For 10 crystals that contain platinum, the table gives mean nearest-neighbour distance, density and Fermi velocity as calculated with PBE in CP2K. The mean atomic mass needs no calculation beyond the formula.

```
crystal     structure  mean atomic mass (u)  mean nearest-neighbour distance (Å)  density (g/cm³)  mean Fermi velocity (×10⁵ m/s)
PdPtGe          I-4m2                   125                                2.562             12.1                            9.44
ZrPt             Cmcm                   143                                2.777             12.3                            4.34
TaPtSi   half-Heusler                   135                                2.599             12.4                            2.54
VNiPt            Imm2                   102                                2.609             12.8                            3.49
NiPtAsI          P3m1                   114                                2.592              9.2                            3.32
Ga2FePt        P4/mmm                    98                                2.568             11.9                            4.71
PtTe          WC type                   161                                2.862             11.4                            4.59
NbPt2            Immm                   161                                2.823             16.5                            6.04
InPt        CsCl type                   155                                2.880             14.0                            9.46
PdPtS2          P-3m1                    91                                2.524              9.0                            3.55
```

Of all entries, InPt has the largest mean nearest-neighbour distance (2.880 Å) and PdPtS2 the smallest (2.524 Å). A higher mean atomic mass tends to go with a larger mean nearest-neighbour distance. Exceptions exist. For PdPtGe, the mean atomic mass is 125 u and the mean nearest-neighbour distance 2.562 Å, for VNiPt they are 102 u and 2.609 Å, so the mean atomic mass of PdPtGe is higher while its mean nearest-neighbour distance is smaller.